# Crystals of space group Immm that contain sulfur: shear modulus and minimum direct gap

We calculated the shear modulus and minimum direct gap of 6 crystals of space group Immm that contain sulfur with PBEsol, using VASP. The values are collected below.

\begin{tabular}{lrr}
\hline
crystal & shear modulus (GPa) & minimum direct gap (eV) \\
\hline
Ca5Se4S & 36 & 2.182 \\
Cs2PtS2 & 18 & 1.575 \\
Mg5Se4S & 46 & 1.781 \\
Pb3SeS2 & 32 & 0.170 \\
Ba5Se4S & 23 & 1.929 \\
Sc2TeS2 & 32 & 1.066 \\
\hline
\end{tabular}

Knowing the shear modulus of a crystal in this table says little about its minimum direct gap. The minimum direct gap is largest for Ca5Se4S and smallest for Pb3SeS2, with values of 2.182 eV and 0.170 eV.